This entry gives the calculated maximum zone-centre phonon frequency without LO shift, Poisson's ratio and Debye temperature for 17 crystals of space group Pmm2, obtained with Stillinger-Weber in LAMMPS.

| crystal | max. phonon at Γ, no LO shift (cm⁻¹) | Poisson's ratio | elastic Debye temperature (K) |
|---|---|---|---|
| ZnHgTeSe | 302.4 | 0.34 | 188 |
| Zn3HgTe2Se2 | 308.4 | 0.33 | 224 |
| Cd2Hg2SeS3 | 372.2 | 0.29 | 242 |
| Zn4Te2SeS | 419.0 | 0.32 | 285 |
| Hg4Te2SeS | 327.9 | 0.35 | 152 |
| Zn3CdTe3Se | 299.5 | 0.31 | 221 |
| Cd3HgSe2S2 | 370.9 | 0.27 | 256 |
| Zn4Te3Se | 308.3 | 0.32 | 239 |
| Cd8Te6SeS | 344.5 | 0.29 | 206 |
| Cd8Te7Se | 229.8 | 0.29 | 195 |
| Zn4TeSe2S | 427.7 | 0.31 | 305 |
| Cd6Te2SeS3 | 371.5 | 0.26 | 251 |
| Cd2Hg2Te2SeS | 336.4 | 0.32 | 185 |
| Zn2Cd2SeS3 | 445.4 | 0.30 | 307 |
| Hg8Te7Se | 199.5 | 0.35 | 141 |
| CdHgTeS | 348.3 | 0.31 | 192 |
| Zn4TeSeS2 | 442.8 | 0.35 | 293 |

The Debye temperature and the maximum zone-centre phonon frequency without LO shift mostly rise together: a higher Debye temperature usually comes with a higher maximum zone-centre phonon frequency without LO shift. One exception involves Zn3CdTe3Se and Cd2Hg2Te2SeS. The Debye temperature of Zn3CdTe3Se (221 K) exceeds that of Cd2Hg2Te2SeS (185 K), while its maximum zone-centre phonon frequency without LO shift (299.5 cm⁻¹) is lower than that of Cd2Hg2Te2SeS (336.4 cm⁻¹).

Zn2Cd2SeS3 shows the highest maximum zone-centre phonon frequency without LO shift in the table, at 445.4 cm⁻¹, while Hg8Te7Se shows the lowest maximum zone-centre phonon frequency without LO shift, at 199.5 cm⁻¹. A mean maximum zone-centre phonon frequency without LO shift of 382.4 cm⁻¹ holds for the 11 crystals that contain sulfur, against 274.6 cm⁻¹ for the rest. With Debye temperatures of 195 K and 192 K, Cd8Te7Se and CdHgTeS are close in Debye temperature. Their maximum zone-centre phonon frequencies without LO shift, 229.8 cm⁻¹ and 348.3 cm⁻¹, are not.

Calculations of this kind do not show whether all of these crystals can be made. Some of them exist only on paper.